### Calculated maximum atomic spin moment and band gap on the k-point mesh of crystals that contain oxygen

The maximum atomic spin moment and band gap on the k-point mesh listed here for 17 crystals that contain oxygen are calculated values (r2SCAN, VASP 6.6.1). Before the property calculations, each structure was relaxed with PBE+U. Zero stands for any gap under 0.1 eV.

| crystal | structure | max. spin moment of an atom (μB) | gap on the k-point mesh (eV) |
|---|---|---|---|
| Cs2Rb6VO6 | P6_3cm | 0.01 | 0.00 |
| Li2CoNiO4 | Imma | 1.09 | 0.00 |
| Li4Ni3O3F4 | I4/mmm | 1.61 | 2.31 |
| K2Ni6O7 | P4_2/mnm | 1.63 | 1.21 |
| Zn2Ni11O13 | Immm | 1.65 | 1.70 |
| Ni3Sb2O7 | Cmc2_1 | 1.65 | 0.00 |
| Na2V3SeO8 | R-3m | 1.71 | 0.00 |
| RbK5Cr2O7 | Pc | 1.79 | 1.66 |
| YZn3CoO6 | R3m | 1.88 | 0.00 |
| VWO3F2 | Cmcm | 2.55 | 0.63 |
| KCoAsO4 | R-3 | 2.69 | 1.29 |
| CdCoAs2O7 | C2/c | 2.69 | 1.51 |
| Mn3PbO7 | P2_1/m | 3.13 | 0.00 |
| K2Fe3O4 | C2/c | 3.54 | 0.10 |
| Ga2InFe3O9 | Cmcm | 4.01 | 0.89 |
| Zn3CrFe8O16 | C222 | 4.13 | 0.00 |
| CaMn3PtO6 | R-3c | 4.51 | 1.83 |

The maximum atomic spin moment ranges from 0.01 μB for Cs2Rb6VO6 to 4.51 μB for CaMn3PtO6. The table shows no clear relation between band gap on the k-point mesh and maximum atomic spin moment. The 3 crystals that contain iron have a mean maximum atomic spin moment of 3.89 μB, the others one of 2.04 μB.